## The minimum direct gaps of crystals of space group Immm

Below are calculated values for 6 crystals of space group Immm. The table gives the minimum direct gaps, computed with PBEsol in CP2K. The crystal structures were relaxed beforehand with another method, r2SCAN. The formula alone gives the mean atomic mass. No calculation was needed for it.

| crystal | mean atomic mass (u) | minimum direct gap (eV) |
|---|---|---|
| ZrTi2O6 | 31.4 | 1.529 |
| CsO | 74.5 | 1.598 |
| ZrSi2O6 | 27.0 | 2.067 |
| Hf3SnO8 | 65.2 | 2.580 |
| Si3SnO8 | 27.6 | 3.471 |
| RbK2Cl3 | 45.0 | 4.888 |

Of all crystals in the table, RbK2Cl3 has the largest minimum direct gap and ZrTi2O6 the smallest. Across these crystals, the minimum direct gap says little about the mean atomic mass.